# Calculated bulk modulus, density and Young's modulus for crystals that contain gold

This file covers 6 crystals that contain gold. Their bulk modulus, density and Young's modulus are results of calculations with SevenNet-0+D3(BJ) in SevenNet, not measured values.

| crystal | bulk modulus (GPa) | density (g/cm³) | Young's modulus (GPa) |
|---|---|---|---|
| LiTa2AuO6 (R3) | 115.70 | 9.39 | 75.22 |
| LiAgAu2Br8 (P-1) | 18.45 | 6.06 | 14.62 |
| LiAgAu2Cl8 (P-1) | 15.01 | 4.76 | 12.20 |
| LiAgAu2I8 (P-1) | 20.31 | 6.59 | 13.22 |
| AlAuSe2 (Pmn2_1) | 34.43 | 6.74 | 40.37 |
| KNa4AuSb2 (R-3m) | 22.64 | 4.31 | 16.14 |

- As a tendency, the bulk modulus is higher for crystals whose density is higher.
- LiAgAu2Br8 and KNa4AuSb2 run against the tendency: with a density of 6.06 g/cm³ against 4.31 g/cm³, LiAgAu2Br8 has the higher density, whereas its bulk modulus, 18.45 GPa against 22.64 GPa, is lower.
- Within the table, the density is highest for LiTa2AuO6, at 9.39 g/cm³, and lowest for KNa4AuSb2, at 4.31 g/cm³.
- The series LiAgAu2Cl8 4.76 g/cm³, LiAgAu2Br8 6.06 g/cm³, LiAgAu2I8 6.59 g/cm³ shows the density increasing with each substitution further down the group.